### Films with (110) faces and their calculated density of states near the Fermi level and mean nearest-neighbour distance

The following table holds calculated values. It gives the density of states near the Fermi level and mean nearest-neighbour distance for 9 films with (110) faces. The calculations used PBE in VASP.

```
crystal       crystal structure                     film  DOS within 0.2 eV of the Fermi level (states/eV per atom)  mean nearest-neighbour distance (Å)
La2ZnAu(110)             P4/mmm                    8.0 Å                                                        1.1                               3.1795
PdBi2(110)                 C2/m                    8.2 Å                                                        0.5                               2.7881
HfRu(110)             CsCl type                    9.2 Å                                                        0.6                               2.7322
AlPd(110)             CsCl type                    4.4 Å                                                        0.5                               2.6001
LiGa2Ru(110)                  –  11 Å, Ga at the surface                                                        0.5                               2.5780
ZnNi(110)                P4/mmm                   11.5 Å                                                        0.4                               2.4960
TaIrSi2(110)             Pmn2_1                   10.0 Å                                                        0.5                               2.4483
NiSi2(110)             fluorite                    7.7 Å                                                        0.3                               2.3345
ZrHfCN(110)              P4/mmm                    4.6 Å                                                        0.3                               2.2276
```

Crystals with a higher density of states near the Fermi level mostly have a larger mean nearest-neighbour distance as well. Compare HfRu(110) with PdBi2(110). The density of states near the Fermi level is higher for HfRu(110) (0.6 states/eV per atom against 0.5 states/eV per atom). The mean nearest-neighbour distance is smaller for HfRu(110) (2.7322 Å against 2.7881 Å). This runs against the tendency. Among these crystals, the mean nearest-neighbour distance is largest for La2ZnAu(110) (3.1795 Å). It is smallest for ZrHfCN(110) (2.2276 Å).